# Crystals of two elements: bulk modulus and electron–phonon coupling constant

Listed here are 12 crystals of two elements, each with its bulk modulus and electron–phonon coupling constant as calculated in the unnamed plane-wave code at the PBEsol level.

```
crystal	bulk modulus (GPa)	electron–phonon coupling λ
TaMo2 (I4/mmm)	258.95	0.19
HfW2 (cubic Laves)	234.02	0.21
NbMo3 (Immm)	255.88	0.28
CuIr (P-3m1)	254.54	0.34
YB2 (P6/mmm)	173.02	0.38
PdRh2 (Immm)	263.07	0.42
AuSn (NiAs type)	90.43	0.49
NiW (P4/mmm)	284.91	0.54
AgMo3 (Pm-3n)	246.21	0.61
Ti5Ir3 (P4/mmm)	205.15	0.64
Ta3W (P4/mmm)	233.62	0.65
Ru3Mo (Cu3Au type)	326.68	0.75
```

Knowing the bulk modulus of a crystal here does not tell you much about its electron–phonon coupling constant, since the two are not related in any obvious way. Although the bulk modulus of HfW2 (234.02 GPa) is almost equal to that of Ta3W (233.62 GPa), the two crystals differ markedly in electron–phonon coupling constant: 0.21 against 0.65.